Calculations with LDA (VWN)+SOC, performed in FLEUR MaX-R8.1, provide the Fermi velocity and density of states near the Fermi level of 8 crystals of two elements, which are shown in the table. All structures had first been relaxed using PBEsol, and these calculations start from the relaxed geometries. The mean atomic mass is derived from the composition given by the formula, not from any calculation.

| crystal | structure | mean Fermi velocity (×10⁵ m/s) | DOS within 0.2 eV of the Fermi level (states/eV per atom) | mean atomic mass (u) |
|---|---|---|---|---|
| Al2Cu | I4/mmm | 11.6 | 0.364 | 39.2 |
| LuH2 | fluorite | 7.0 | 0.198 | 59.0 |
| LiBi | P4/mmm | 11.3 | 0.331 | 108.0 |
| Al2Mo | I4/mmm | 3.0 | 0.902 | 50.0 |
| Au2Pd | I4/mmm | 8.7 | 0.314 | 166.8 |
| In2Au | antifluorite | 10.9 | 0.350 | 142.2 |
| AgAu2 | I4/mmm | 11.5 | 0.290 | 167.3 |
| PtSn | NiAs type | 9.2 | 0.382 | 156.9 |

For the crystals listed, the Fermi velocity and the density of states near the Fermi level appear to vary independently of each other.